The table below lists the work function and density of states near the Fermi level of 7 sheets that contain molybdenum, calculated with PBE in GPAW with local orbitals.

```
crystal     work function (eV)  DOS within 0.2 eV of the Fermi level (states/eV per atom)
NbMoTe2Se2                 5.1                                                      0.806
PtMoS4                     5.2                                                      0.787
ReMoS4                     4.5                                                      0.559
ReMoSe4                    4.3                                                      0.478
TaMoS4                     6.0                                                      0.435
ReMoTe4                    4.3                                                      0.358
NbWMoS6                    5.9                                                      0.340
```

Averaged over the 3 crystals that contain rhenium, the work function is 4.4 eV, against 5.5 eV for the rest. No clear relation between density of states near the Fermi level and work function shows up in this table.